Results for crystals of space group Pnma: band gap and density

I ran r2SCAN calculations in VASP 6.6.1 for 10 crystals of space group Pnma, and the table gives their band gap and density.

| crystal | band gap (eV) | density (g/cm³) |
|---|---|---|
| K2PO3F | 5.35 | 2.60 |
| Li3VO4 | 4.31 | 2.62 |
| LaInO3 | 3.48 | 7.10 |
| CdTiO3 | 2.62 | 6.25 |
| SrSnO3 | 2.59 | 6.34 |
| Lu2S3 | 1.02 | 7.27 |
| Ca2Pb | 0.31 | 4.86 |
| TiNiGe | 0.00 | 7.22 |
| NiB | 0.00 | 7.28 |
| Rh2Sn | 0.00 | 11.38 |

For LaInO3 the band gap is 3.48 eV and for TiNiGe it is 0.00 eV, a clear difference, even though their density values, 7.10 g/cm³ and 7.22 g/cm³, are nearly the same. Crystals with a higher density mostly have a smaller band gap.

Against this trend, LaInO3 has a band gap of 3.48 eV, which is larger than the 0.31 eV of Ca2Pb, although its density of 7.10 g/cm³ is higher than the 4.86 g/cm³ of Ca2Pb. I split the table into the 5 crystals that contain oxygen and the others. The mean band gap is 3.67 eV in the first group and 0.27 eV in the second.